# Bulk modulus and cohesive energy of elemental crystals

The entries in the table are the bulk modulus and cohesive energy of 6 elemental crystals, computed with PBEsol in the unnamed plane-wave code.

<table>
<tr><th>crystal</th><th>structure</th><th>bulk modulus (GPa)</th><th>cohesive energy (eV/atom)</th></tr>
<tr><td>Mg</td><td>R-3m</td><td>37</td><td>1.71</td></tr>
<tr><td>Ca</td><td>bcc</td><td>17</td><td>2.09</td></tr>
<tr><td>As</td><td>Cmce</td><td>29</td><td>3.37</td></tr>
<tr><td>Ge</td><td>Fmmm</td><td>77</td><td>3.98</td></tr>
<tr><td>Sc</td><td>P6_222</td><td>53</td><td>4.41</td></tr>
<tr><td>Hf</td><td>Im-3m</td><td>107</td><td>6.90</td></tr>
</table>

There is a general tendency in the table for the bulk modulus to be higher when the cohesive energy is higher. The trend does not hold for Ca and Mg. With 2.09 eV/atom, Ca has the higher cohesive energy (against 1.71 eV/atom for Mg), but its bulk modulus is lower: 17 GPa against 37 GPa. The highest bulk modulus in the table belongs to Hf (107 GPa), the lowest to Ca (17 GPa).